### Computed gap between filled and empty levels and outward shift of the neighbours of point defects in crystals that contain barium

The table lists 11 point defects in crystals that contain barium with their gap between filled and empty levels and outward shift of the neighbours. All values were calculated with PBE in the unnamed plane-wave code.

| crystal | crystal structure | defect | gap between filled and empty levels (eV) | mean outward shift of neighbours (Å) |
|---|---|---|---|---|
| KBa4Sb3O | I4/mcm | O vacancy, cell of 35 atoms | 0.0 | 0.313 |
| Ba4Cu2S3O3 | Cm | Ba vacancy (site 4 of 4), cell of 35 atoms | 0.1 | 0.305 |
| BaTi2PbO6 | Imm2 | Ti vacancy, cell of 29 atoms | 0.7 | 0.278 |
| BaSrIn2O5 | Cc | In vacancy (6-fold site), cell of 35 atoms | 0.0 | 0.207 |
| BaLiF3 | cubic perovskite | Ba vacancy, cell of 39 atoms | 0.0 | 0.136 |
| Ba2YInTe5 | Cmc2_1 | Te-on-In antisite, cell of 36 atoms | 0.3 | 0.127 |
| BaCdPF | P4/nmm | F vacancy, cell of 31 atoms | 0.0 | 0.125 |
| BaO | NiAs type | O vacancy, cell of 35 atoms | 0.4 | 0.093 |
| Ba2Sr2RuMoO8 | Amm2 | Ba vacancy (site 1 of 2), cell of 27 atoms | 0.0 | 0.057 |
| Ba3BAsO3 | P6_3/mmc | B-on-As antisite, cell of 32 atoms | 0.0 | -0.066 |
| BaSnP2O8 | C2/m | O vacancy (site 2 of 3), cell of 35 atoms | 3.2 | -0.256 |

The O vacancy in KBa4Sb3O has the largest outward shift of the neighbours, with 0.313 Å. The O vacancy in BaSnP2O8 has the smallest, with -0.256 Å. In this table, the outward shift of the neighbours does not follow the gap between filled and empty levels in any clear way.